**The distance to the site's neighbours, substitution energy and change in volume per atom of point defects in crystals that contain silicon**

The table below lists the distance to the site's neighbours, substitution energy and change in volume per atom of 11 point defects in crystals that contain silicon. All values were calculated with PET-OMat-S in UPET 0.3.1.

| crystal | crystal structure | defect | mean distance to neighbours (Å) | substitution energy (eV) | change in volume (%) |
|---|---|---|---|---|---|
| ZrTiSi4 | F222 | Sc-doped, cell of 36 atoms | 2.7706 | 0.4 | -0.21 |
| TiNiSi2 | Pmmm | Zn-doped, cell of 32 atoms | 2.7076 | 0.8 | 1.63 |
| Ti4Si3Ge | Fmmm | Ni-doped, cell of 32 atoms | 2.7037 | -0.5 | -2.28 |
| CoNiSi2 | Pmmm | Pt-doped, −3.6% biaxial strain in the (100) plane, cell of 32 atoms | 2.6856 | 0.9 | 2.95 |
| PdSi | Pnma | C-doped, cell of 32 atoms | 2.6409 | 3.2 | 0.92 |
| Ti3V2Si3 | P6_3/mcm | Mo-doped, cell of 32 atoms | 2.5800 | 0.3 | 0.62 |
| Si2Ge13Sn | P3m1 | P-doped, cell of 48 atoms | 2.4982 | -0.4 | -0.39 |
| CoNi3Si8 | C2/m | Zn-doped, cell of 36 atoms | 2.4692 | 2.9 | 2.31 |
| PdPtSi | I-4m2 | Co-doped, cell of 24 atoms | 2.3739 | 0.4 | -1.40 |
| TiSiN2 | R-3m | Mn-doped, cell of 28 atoms | 2.2558 | 2.1 | -0.16 |
| TiSiC2 | R3m | N-doped, cell of 28 atoms | 1.9642 | -3.0 | -0.82 |

The two ends of the substitution energy column are C-doped PdSi, whose value of 3.2 eV is the highest, and N-doped TiSiC2, whose value of -3.0 eV is the lowest. In this table, a larger change in volume per atom mostly goes along with a higher substitution energy. C-doped PdSi and Pt-doped CoNiSi2 are one counterexample. The change in volume per atom of Pt-doped CoNiSi2 (2.95 %) is larger than that of C-doped PdSi (0.92 %), but the substitution energy of Pt-doped CoNiSi2 (0.9 eV) is lower than that of C-doped PdSi (3.2 eV).